**Calculated mean nearest-neighbour distance and basal-plane lattice thermal conductivity at 300 K for crystals of three elements**

This memo reports mean nearest-neighbour distance and basal-plane lattice thermal conductivity at 300 K for 20 crystals of three elements. All values come from r2SCAN calculations in VASP.

```
crystal	structure	mean nearest-neighbour distance (Å)	basal-plane lattice thermal conductivity at 300 K (W/(m K))
KBiTe2	R-3m	3.2626	2
In3BiP2	I-4m2	2.6396	8
MgHg2Te3	P3m1	2.8230	1
ScGa5N6	P-4m2	1.9700	99
NaMgSb	P4/nmm	2.9894	3
Al2TeSe4	I4/m	2.4730	4
AgBO2	I-42d	1.7274	8
CaHgF4	P4/mmm	2.3729	3
Mg3Cd2O5	R-3m	2.1700	10
MgCdTe2	I-42d	2.8067	5
LiAlO2	I4_1/amd	1.8934	25
HgCdTe2	P3m1	2.8424	1
CdZnS2	P-4m2	2.3999	14
Zn3TeS2	I-4m2	2.4057	14
ScAl5N6	P-4m2	1.9161	139
MgTiO3	R3c	1.8945	13
NaMgP	P4/nmm	2.6899	3
MgHgTe2	P3m1	2.8141	2
NaIrS2	P-3m1	2.5227	24
CsZnAs	P-6m2	2.9124	4
```

- In general, where the mean nearest-neighbour distance is larger, the basal-plane lattice thermal conductivity at 300 K is lower.
- NaIrS2 and AgBO2 go the other way. NaIrS2 has the larger mean nearest-neighbour distance, 2.5227 Å against 1.7274 Å, and still its basal-plane lattice thermal conductivity at 300 K is higher, 24 W/(m K) against 8 W/(m K).
- Splitting the table, the 3 crystals that contain aluminium give a mean basal-plane lattice thermal conductivity at 300 K of 56 W/(m K), the remaining ones 13 W/(m K).